Table of volume per atom, formation energy, density and band gap: crystals that contain oxygen

The table gives volume per atom, formation energy, density and band gap for 8 crystals that contain oxygen, calculated with r2SCAN in the unnamed plane-wave code.

| crystal | structure | volume per atom (Å³) | formation energy (eV/atom) | density (g/cm³) | band gap (eV) |
|---|---|---|---|---|---|
| SiCO4 | P-3m1 | 13.6 | −1.487 | 2.12 | 2.383 |
| AlAsO4 | I-4 | 16.3 | −2.166 | 2.82 | 5.366 |
| BaSO3 | P2_1/m | 16.4 | −2.372 | 4.41 | 4.837 |
| ZrHfZn2O6 | P4/mmm | 13.4 | −2.103 | 6.13 | 0.000 |
| Cu3AgO2 | R-3m | 14.1 | −0.438 | 6.48 | 0.923 |
| SrRuO3 | Cmcm | 12.0 | −1.960 | 6.53 | 0.000 |
| HfTiMo2O8 | P2/m | 11.5 | −2.725 | 6.59 | 0.000 |
| Ba2Tl2CuO6 | I4/mmm | 16.0 | −1.592 | 7.97 | 0.000 |

The tendency is for the volume per atom to be larger in crystals whose band gap is larger. SiCO4 goes against this. Its band gap is larger than that of Ba2Tl2CuO6 (2.383 eV against 0.000 eV), yet its volume per atom is smaller (13.6 Å³ against 16.0 Å³). The smallest volume per atom is that of HfTiMo2O8, 11.5 Å³. The largest is that of BaSO3, 16.4 Å³.